Data brief: formation energy, mean nearest-neighbour distance and band gap of crystals that contain chlorine

Calculations with PBEsol+D3 in GPAW gave the formation energy, mean nearest-neighbour distance and band gap of 10 crystals that contain chlorine, which are listed in the table. Unlike the other columns, the mean atomic mass came from the formula rather than from the calculations.

| crystal | mean atomic mass (u) | formation energy (eV/atom) | mean nearest-neighbour distance (Å) | band gap (eV) |
|---|---|---|---|---|
| NaClF2 (R-3m) | 24.11 | -1.6186 | 1.963 | 2.82 |
| BeBrCl (Ima2) | 41.46 | -1.3638 | 2.079 | 5.57 |
| KClF2 (R-3m) | 28.14 | -1.8009 | 2.080 | 3.32 |
| RbClF2 (R-3m) | 39.73 | -1.8270 | 2.108 | 3.46 |
| AlCl3 (C2/m) | 33.33 | -1.6906 | 2.318 | 4.94 |
| AlGaCl6 (C2) | 38.68 | -1.4696 | 2.326 | 3.61 |
| CuSbCl4 (P2/m) | 54.52 | -0.7367 | 2.484 | 0.90 |
| CsCdCl3 (cubic perovskite) | 70.33 | -1.6688 | 2.804 | 1.67 |
| Cs2CdPbCl6 (Fm-3m) | 79.81 | -1.6744 | 2.846 | 2.28 |
| CsSrCl3 (cubic perovskite) | 65.38 | -2.4803 | 3.017 | 5.04 |

The mean nearest-neighbour distance was largest for CsSrCl3, with 3.017 Å, and smallest for NaClF2, with 1.963 Å. Crystals with a higher mean atomic mass mostly had a larger mean nearest-neighbour distance as well.

BeBrCl and AlCl3 went against this tendency. BeBrCl had the higher mean atomic mass (41.46 u against 33.33 u), yet its mean nearest-neighbour distance (2.079 Å) was smaller than that of AlCl3 (2.318 Å). Down one group of the periodic table, the mean nearest-neighbour distance rose steadily: NaClF2 1.963 Å, KClF2 2.080 Å, RbClF2 2.108 Å. Band gaps calculated with PBEsol+D3 are usually smaller than measured ones.